## Band gaps of crystals with the wurtzite structure: Calculated Values

For 9 crystals with the wurtzite structure, the band gaps were calculated with PBEsol using Quantum ESPRESSO, and the table gives the results. Before these calculations, all structures had been relaxed with PBE. Of the quantities shown, the mean atomic mass is the one set by the formula alone.

```json
[
  {"crystal": "InBi", "mean atomic mass (u)": 161.9, "band gap (eV)": 0.00},
  {"crystal": "InSb", "mean atomic mass (u)": 118.3, "band gap (eV)": 0.00},
  {"crystal": "GeSn", "mean atomic mass (u)": 95.7, "band gap (eV)": 0.00},
  {"crystal": "InAs", "mean atomic mass (u)": 94.9, "band gap (eV)": 0.00},
  {"crystal": "CdS", "mean atomic mass (u)": 72.2, "band gap (eV)": 0.94},
  {"crystal": "BeTe", "mean atomic mass (u)": 68.3, "band gap (eV)": 2.10},
  {"crystal": "ZnO", "mean atomic mass (u)": 40.7, "band gap (eV)": 0.65},
  {"crystal": "SiC", "mean atomic mass (u)": 20.0, "band gap (eV)": 2.15},
  {"crystal": "BeO", "mean atomic mass (u)": 12.5, "band gap (eV)": 7.33}
]
```

In most pairs, the crystal with the larger band gap has the lower mean atomic mass. The tendency fails for CdS and ZnO. Although CdS has the larger band gap, 0.94 eV against 0.65 eV, its mean atomic mass of 72.2 u is higher than the 40.7 u of ZnO. For the rest of the table the mean band gap is 2.19 eV, compared with 0.00 eV for the 3 crystals that contain indium.